Below are 9 crystals of space group P4/nmm. The minimum optical phonon frequency, density and maximum zone-centre phonon frequency without LO shift in the table come from PET-MAD-S 1.6 calculations run in UPET 0.3.1.

| crystal | min. optical phonon at Γ (cm⁻¹) | density (g/cm³) | max. phonon at Γ, no LO shift (cm⁻¹) |
|---|---|---|---|
| VAlN | 95 | 4.640 | 576.43 |
| SrRuN2 | 97 | 6.203 | 734.51 |
| Be2CdGe2 | −56 | 5.922 | 553.87 |
| NaLaMoO5 | −63 | 4.383 | 871.90 |
| VPdGe | 88 | 8.636 | 301.89 |
| VWN | 77 | 12.534 | 554.17 |
| NaCuS | 93 | 3.966 | 260.52 |
| CsKScAgCl6 | −39 | 3.189 | 312.71 |
| Be2Ge2Pb | −47 | 7.352 | 486.07 |

The extremes of the density are VWN at 12.534 g/cm³ and CsKScAgCl6 at 3.189 g/cm³. The density does not follow the minimum optical phonon frequency in any clear way across these crystals. The mean density is 8.603 g/cm³ among the 3 crystals that contain vanadium and 5.169 g/cm³ among the others. Negative entries in this table are imaginary frequencies written with a minus sign. Their presence shows that the structure is not stable as given.